Each of the 10 crystals that contain germanium below is given with its Poisson's ratio, Young's modulus and effective electron mass. These were calculated with PBE in VASP.

\begin{tabular}{lrrrr}
\hline
crystal & structure & Poisson's ratio & Young's modulus (GPa) & electron mass (mₑ) \\
\hline
GeSnO4 & F-43m & 0.403 & 52 & 0.279 \\
SiGeO4 & F-43m & 0.355 & 110 & 0.478 \\
CsRbGeF6 & F-43m & 0.321 & 16 & 0.676 \\
TiGeO4 & Cmmm & 0.260 & 293 & 0.527 \\
Si2GeSnO8 & P2/m & 0.250 & 344 & 0.280 \\
HfGeO4 & P2/c & 0.359 & 144 & 0.528 \\
SiGe2SnO8 & P-1 & 0.254 & 308 & 0.238 \\
SiGeC6 & P-4m2 & 0.147 & 557 & 0.501 \\
HfGeO4 & F-43m & 0.413 & 50 & 0.774 \\
Zr3GeO8 & P2/m & 0.293 & 244 & 0.585 \\
\hline
\end{tabular}

The Young's modulus ranges from 16 GPa for CsRbGeF6 to 557 GPa for SiGeC6. Crystals with a higher Young's modulus mostly have a lower Poisson's ratio. One exception is GeSnO4 against CsRbGeF6. GeSnO4 has the higher Young's modulus (52 GPa against 16 GPa), but its Poisson's ratio is higher: 0.403 against 0.321. The table can be split by whether the crystals contain silicon. The 4 that do have a mean Young's modulus of 330 GPa. The others have a mean of 133 GPa.

Such calculations leave open whether the crystals can be made. Some of them have not gone beyond paper.